We calculated the work function and energy above the bulk of 9 sheets that contain molybdenum with PBE+D3(BJ), using the unnamed plane-wave code, and the results are given below.

```
crystal           form  work function (eV)  energy above the bulk (J/m²)
WMoTe4        2 layers               4.430                         0.589
ReW2MoS8  single layer               4.041                         0.589
TaMoSe4   single layer               5.361                         0.601
ReMo4S10  single layer               4.274                         0.561
ReMoS4        2 layers               4.418                         0.591
NbMoS4        2 layers               6.052                         0.619
Ta4MoS10  single layer               5.855                         0.555
VMoS4     single layer               5.927                         0.583
Cr2MoS6   single layer               5.481                         0.574
```

Across the table, the work function gave no clear indication of the energy above the bulk.